# Crystals that contain silver: calculated elastic constant C33, Poisson's ratio and shear modulus

For 7 crystals that contain silver, the table gives the elastic constant C33, Poisson's ratio and shear modulus. These values come from calculations with PET-MAD-S 1.6, carried out in UPET.

| crystal | C33 (GPa) | Poisson's ratio | shear modulus (GPa) |
|---|---|---|---|
| Al5AgWMo (P4/mmm) | 249 | 0.235 | 92 |
| Cu2AgPt (I4/mmm) | 164 | 0.363 | 46 |
| Al6Ag (R-3) | 152 | 0.308 | 40 |
| NaScAg2P2 (P-62m) | 91 | 0.276 | 36 |
| BeAg2GeS4 (I-4) | 75 | 0.345 | 22 |
| Cu2AgAsSe4 (I-42m) | 70 | 0.366 | 18 |
| InAgAuSn (P3m1) | 120 | 0.420 | 11 |

There is an inverse tendency here: a higher shear modulus usually comes with a lower Poisson's ratio. Cu2AgPt does not fit this tendency: its shear modulus is higher than that of NaScAg2P2 (46 GPa against 36 GPa), yet its Poisson's ratio is higher (0.363 against 0.276). Of all the crystals listed, InAgAuSn has the highest Poisson's ratio (0.420) and Al5AgWMo the lowest (0.235). Calculations of this kind do not show whether all of these crystals can be made, and some of them exist only on paper.